### The volume per atom, Debye temperature and shear modulus of crystals that contain sodium

Below are 8 crystals that contain sodium with their volume per atom, Debye temperature and shear modulus, each calculated with PBEsol+D3(BJ) using SIESTA.

| crystal | structure | volume per atom (Å³) | elastic Debye temperature (K) | shear modulus (GPa) |
|---|---|---|---|---|
| Na5Li3Te4 | P-43m | 26.98 | 209.05 | 11.79 |
| NaBr | rock salt | 24.55 | 235.44 | 14.85 |
| NaAgAu2F8 | I422 | 13.71 | 221.64 | 17.20 |
| Na2BrCl | P4/mmm | 22.85 | 279.04 | 16.76 |
| NaCl | rock salt | 20.94 | 333.37 | 17.89 |
| NaCdF3 | cubic perovskite | 16.35 | 279.35 | 17.39 |
| Na4Br3Cl | Pm-3m | 23.76 | 250.46 | 15.18 |
| Na4BrCl3 | Pm-3m | 21.91 | 296.08 | 16.53 |

In general, crystals with a higher shear modulus have a smaller volume per atom, although the relation is only approximate. One exception is NaCl, with a shear modulus of 17.89 GPa and a volume per atom of 20.94 Å³, compared with NaAgAu2F8, with a shear modulus of 17.20 GPa and a volume per atom of 13.71 Å³. Its shear modulus is higher, but its volume per atom is larger. Averaged over the 4 crystals that contain bromine, the volume per atom is 23.27 Å³. For the rest of the table it is 19.50 Å³. The volume per atom is largest for Na5Li3Te4, with 26.98 Å³, and smallest for NaAgAu2F8, with 13.71 Å³.